Table of band gaps for crystals that contain chlorine

For 9 crystals that contain chlorine we computed the band gaps with LDA in FLEUR MaX-R8.1, and the results are collected in the table. The crystal structures were relaxed beforehand with rev-vdW-DF2, a different method from the one used for these values. The mean atomic mass in the table is not a result of the calculations but follows directly from the formula.

```
crystal            mean atomic mass (u)  band gap (eV)
FeCl2 (C2/m)                         42           0.00
AgBiSCl2 (Cmcm)                      84           0.96
In2ICl (Amm2)                        98           0.93
BiSCl (P6_3mc)                       92           1.47
LiCl (I4/mmm)                        21           5.31
NiCl2 (R-3m)                         43           0.42
PbCl2 (Cmce)                         93           2.65
ZrHfBr4Cl2 (C2/m)                    83           0.00
Tl2ICl (Amm2)                       143           1.40
```

Taken side by side, the mean atomic mass and the band gap of these crystals scatter without a clear pattern.